# Table of maximum zone-centre phonon frequency without LO shift, density, volume per atom and minimum optical phonon frequency for crystals that contain boron

This table gives the maximum zone-centre phonon frequency without LO shift, density, volume per atom and minimum optical phonon frequency of 7 crystals that contain boron, as obtained from PBEsol calculations carried out in VASP.

```json
[
  {"crystal": "CrB", "structure": "Cmcm", "max. phonon at Γ, no LO shift (cm⁻¹)": 841.4, "density (g/cm³)": 6.41, "volume per atom (Å³)": 8.134, "min. optical phonon at Γ (cm⁻¹)": 285.1},
  {"crystal": "KCd2BO3F2", "structure": "R32", "max. phonon at Γ, no LO shift (cm⁻¹)": 1245.2, "density (g/cm³)": 3.38, "volume per atom (Å³)": 19.702, "min. optical phonon at Γ (cm⁻¹)": -80.1},
  {"crystal": "B2O3", "structure": "Cmc2_1", "max. phonon at Γ, no LO shift (cm⁻¹)": 1245.6, "density (g/cm³)": 3.08, "volume per atom (Å³)": 7.512, "min. optical phonon at Γ (cm⁻¹)": 274.2},
  {"crystal": "Al2GaBN4", "structure": "I-42m", "max. phonon at Γ, no LO shift (cm⁻¹)": 809.3, "density (g/cm³)": 4.23, "volume per atom (Å³)": 9.354, "min. optical phonon at Γ (cm⁻¹)": 263.7},
  {"crystal": "NbGe2B", "structure": "P3m1", "max. phonon at Γ, no LO shift (cm⁻¹)": 534.4, "density (g/cm³)": 6.22, "volume per atom (Å³)": 16.624, "min. optical phonon at Γ (cm⁻¹)": 131.6},
  {"crystal": "GaBSbN", "structure": "Pmn2_1", "max. phonon at Γ, no LO shift (cm⁻¹)": 907.9, "density (g/cm³)": 6.13, "volume per atom (Å³)": 14.655, "min. optical phonon at Γ (cm⁻¹)": 86.6},
  {"crystal": "WMoSiB", "structure": "P3m1", "max. phonon at Γ, no LO shift (cm⁻¹)": 685.1, "density (g/cm³)": 10.32, "volume per atom (Å³)": 12.820, "min. optical phonon at Γ (cm⁻¹)": 171.1}
]
```

Among the crystals in the table, WMoSiB has the highest density (10.32 g/cm³) and B2O3 has the lowest density (3.08 g/cm³). In most cases, a higher density goes together with a lower maximum zone-centre phonon frequency without LO shift. A comparison of CrB with Al2GaBN4 runs against this tendency: CrB has a higher density (6.41 g/cm³ against 4.23 g/cm³), and yet its maximum zone-centre phonon frequency without LO shift, 841.4 cm⁻¹, is higher than the 809.3 cm⁻¹ of Al2GaBN4. Although the density of NbGe2B (6.22 g/cm³) is close to that of GaBSbN (6.13 g/cm³), the two differ clearly in maximum zone-centre phonon frequency without LO shift, with 534.4 cm⁻¹ and 907.9 cm⁻¹. Readers new to phonon tables should keep in mind that a negative entry does not describe a real vibration. It stands for an imaginary frequency, and its presence shows that the structure is not stable in the form given.